### Maximum gap near the Fermi level and change in volume per atom in a set of point defects in crystals that contain antimony

The table lists 14 point defects in crystals that contain antimony. For each, it gives the maximum gap near the Fermi level and change in volume per atom. All values were calculated with LDA in CP2K 2026.2.

```
crystal      crystal structure                                                              defect  max. gap near the Fermi level (eV)  change in volume (%)
AlSb               zinc blende                                          Ga-doped, cell of 54 atoms                               1.067                -0.069
Al5GaSb6                    Cm                                                            8.33% Te                               0.893                 0.764
Al5InSb6                    Pm                                          Sn-doped, cell of 24 atoms                               0.851                 0.048
Al4Sb2AsP                  R3m                                          Ge-doped, cell of 32 atoms                               0.671                 0.557
Sb2S3                     Pnma                                                             8.33% P                               0.654                -0.749
Al2SbAs                  F-43m                                                              25% Si                               0.609                -0.279
Ge2Sb2Te5                P-3m1                                                              20% Br                               0.456                -0.333
Cs2AgSbBr6               Fm-3m                                          Se-doped, cell of 30 atoms                               0.440                -1.407
Sb2SeSI2                Pmc2_1                                          Bi-doped, cell of 24 atoms                               0.395                 1.875
InAlSb2                    R3m  Ge-doped, −1% biaxial strain in the (0001) plane, cell of 28 atoms                               0.252                 0.226
Al2GaIn2Sb5                 Cm                                                              25% Hg                               0.251                -0.603
BiSbTeSe2                   Cm                                          Cl-doped, cell of 30 atoms                               0.233                 0.435
GeSb2Te3S                  R3m                                           I-doped, cell of 28 atoms                               0.228                 3.358
BiSb3Te5Se                 R3m                                           P-doped, cell of 30 atoms                               0.210                -2.275
```

The top value of the maximum gap near the Fermi level belongs to Ga-doped AlSb: 1.067 eV. The bottom value belongs to P-doped BiSb3Te5Se: 0.210 eV. Compare the maximum gap near the Fermi level with the change in volume per atom. No clear pattern appears. The mean maximum gap near the Fermi level is 0.282 eV for the 4 crystals that contain tellurium. It is 0.608 eV for the remaining ones.